Distance to the site's neighbours, maximum gap near the Fermi level, change in volume per atom and maximum atomic spin moment of point defects in crystals that contain bismuth

The table lists distance to the site's neighbours, maximum gap near the Fermi level, change in volume per atom and maximum atomic spin moment for 6 point defects in crystals that contain bismuth. All values were calculated with rVV10 in the unnamed plane-wave code.

| crystal | crystal structure | defect | mean distance to neighbours (Å) | max. gap near the Fermi level (eV) | change in volume (%) | max. spin moment of an atom (μB) |
|---|---|---|---|---|---|---|
| Bi2S2O | P4/nmm | 5% P | 2.60 | 0.5 | 0.3 | 0.46 |
| Bi2Te3 | R-3m | Mn-doped, cell of 35 atoms | 2.89 | 0.2 | -2.1 | 3.92 |
| SrBi2O4 | C2/m | Cd-doped, cell of 28 atoms | 2.24 | 1.6 | -1.1 | 0.44 |
| GeBi2Te4 | R-3m | Mo-doped, cell of 28 atoms | 2.90 | 0.2 | -1.8 | 2.30 |
| BiS2 | C2/m | I-doped, cell of 36 atoms | 2.94 | 0.4 | 2.3 | 0.48 |
| Hg3Bi2S2Cl8 | C2/m | 16.7% Pb | 2.89 | 2.5 | -0.1 | 0.11 |

As a rule, where the maximum atomic spin moment is larger, the maximum gap near the Fermi level is smaller. Split the table into the 3 crystals that contain sulfur and the rest. The mean maximum atomic spin moment is 0.35 μB in the first group and 2.22 μB in the second. Mn-doped Bi2Te3 has the largest maximum atomic spin moment in the table, 3.92 μB. Hg3Bi2S2Cl8 with 16.7% Pb has the smallest, 0.11 μB.